## Crystals of three elements: calculated formation energy, density and volume per atom

This memo covers 10 crystals of three elements. Their formation energy, density and volume per atom come from PBEsol calculations run in VASP and are given in the table that follows. The mean atomic mass is listed for reference only. It is taken from the formula and was not calculated.

| crystal | formation energy (eV/atom) | mean atomic mass (u) | density (g/cm³) | volume per atom (Å³) |
|---|---|---|---|---|
| Sc5AlN6 (P-3m1) | -1.94 | 28.0 | 4.338 | 10.71 |
| ZrTi3N4 (I4/mmm) | -1.89 | 36.4 | 6.016 | 10.03 |
| NbV2N3 (P-3m1) | -1.17 | 39.5 | 7.157 | 9.16 |
| TiMoSi2 (Pmn2_1) | -0.59 | 50.0 | 5.840 | 14.22 |
| B3Sb2P (P3m1) | 0.24 | 51.2 | 5.385 | 15.78 |
| Si5Ge6Sn (P-4m2) | 0.04 | 57.9 | 4.262 | 22.56 |
| TaNbN2 (Pmm2) | -1.37 | 75.5 | 11.764 | 10.65 |
| GeSnSe2 (Cmc2_1) | -0.32 | 87.3 | 5.913 | 24.52 |
| ZrGe5Pb4 (I-4) | 0.35 | 128.3 | 6.869 | 31.02 |
| Bi4SeS (Pc) | -0.08 | 157.8 | 9.285 | 28.22 |

The table shows a positive tendency between formation energy and volume per atom. A higher formation energy mostly comes with a larger volume per atom. A counterexample: NbV2N3 (formation energy -1.17 eV/atom, volume per atom 9.16 Å³) and Sc5AlN6 (formation energy -1.94 eV/atom, volume per atom 10.71 Å³). The formation energy of NbV2N3 is higher, yet its volume per atom is smaller.

B3Sb2P and GeSnSe2 are a further exception. The formation energy is higher for B3Sb2P (0.24 eV/atom) than for GeSnSe2 (-0.32 eV/atom), but the volume per atom does not follow, since 15.78 Å³ for B3Sb2P is smaller than 24.52 Å³ for GeSnSe2. The formation energy spans a range from -1.94 eV/atom for Sc5AlN6 up to 0.35 eV/atom for ZrGe5Pb4.